Using the unnamed code with PBE, we calculated the volume per atom, maximum zone-centre phonon frequency without LO shift, formation energy and minimum optical phonon frequency of 16 crystals that contain vanadium. The table summarizes the values.

| crystal | volume per atom (Å³) | max. phonon at Γ, no LO shift (cm⁻¹) | formation energy (eV/atom) | min. optical phonon at Γ (cm⁻¹) |
|---|---|---|---|---|
| TiV (Cmmm) | 15.19 | 193.0 | 0.1210 | -70 |
| V2W (cubic Laves) | 14.27 | 447.2 | -0.0467 | 145 |
| TaV2 (cubic Laves) | 15.12 | 358.4 | -0.1105 | 149 |
| ZrVSi2 (Pmmm) | 15.58 | 400.2 | -0.3391 | -103 |
| CaMgV2P4 (P4/mmm) | 17.28 | 469.9 | -0.3493 | -151 |
| ZrTi2VSi4 (Pmm2) | 15.50 | 408.8 | -0.4575 | 84 |
| VCu3S4 (P-43m) | 20.04 | 436.4 | -0.6215 | 91 |
| V2MnCoP2 (R3m) | 12.86 | 379.1 | -0.6646 | 172 |
| V2Au4O7 (P-3m1) | 14.39 | 881.2 | -0.7852 | -253 |
| V2Ag4O7 (P-3m1) | 17.30 | 867.5 | -1.1498 | -147 |
| HfVN2 (Pmmn) | 10.21 | 663.5 | -1.2556 | 135 |
| VSn2SbO6 (Amm2) | 18.01 | 812.4 | -1.5631 | -123 |
| LiV2HO6 (R3) | 8.99 | 1208.8 | -1.8926 | -1504 |
| TaNb2VO10 (Amm2) | 16.71 | 959.1 | -2.5559 | -143 |
| HfV3O8 (Immm) | 10.66 | 724.9 | -2.5576 | -96 |
| Sr2ZrVO6 (P4/mmm) | 13.04 | 768.4 | -2.9495 | -210 |

The highest minimum optical phonon frequency in the table belongs to V2MnCoP2 (172 cm⁻¹), and the lowest belongs to LiV2HO6 (-1504 cm⁻¹). The minimum optical phonon frequency and the maximum zone-centre phonon frequency without LO shift mostly move in opposite directions. A crystal with a higher minimum optical phonon frequency usually has a lower maximum zone-centre phonon frequency without LO shift.

Comparing HfVN2 with ZrVSi2 shows an exception. The minimum optical phonon frequency of HfVN2 is higher (135 cm⁻¹ against -103 cm⁻¹), while its maximum zone-centre phonon frequency without LO shift is higher (663.5 cm⁻¹ against 400.2 cm⁻¹). Of the crystals in the table, 7 contain oxygen. Their mean minimum optical phonon frequency is -354 cm⁻¹, while the remaining crystals average 50 cm⁻¹.

A negative entry among the phonon frequencies should be read as an imaginary frequency. It indicates that the structure is not stable in this form.